The table below lists the formation energy and volume per atom of 9 crystals of space group P2_1/m, which we calculate with MACE-MPA-0 in MACE.

| crystal | formation energy (eV/atom) | volume per atom (Å³) |
|---|---|---|
| Li4H3IO3 | -1.65 | 14.41 |
| Li4H3BrO3 | -1.70 | 12.94 |
| Si2GeN4 | -0.81 | 11.25 |
| BaTeO3 | -2.11 | 19.60 |
| ZrHfNiP | -0.98 | 16.37 |
| Ti2NiPtSi2 | -0.93 | 14.17 |
| Li4H3ClO3 | -1.74 | 12.13 |
| Zr2HfN3 | -1.78 | 12.05 |
| Hf2N2O | -2.26 | 12.47 |

At the top of the range for formation energy stands Si2GeN4 with -0.81 eV/atom. At the bottom stands Hf2N2O with -2.26 eV/atom. Across the table, volume per atom and formation energy vary without a clear pattern between them. For the 5 crystals that contain oxygen, the mean formation energy is -1.89 eV/atom. For all others it is -1.12 eV/atom.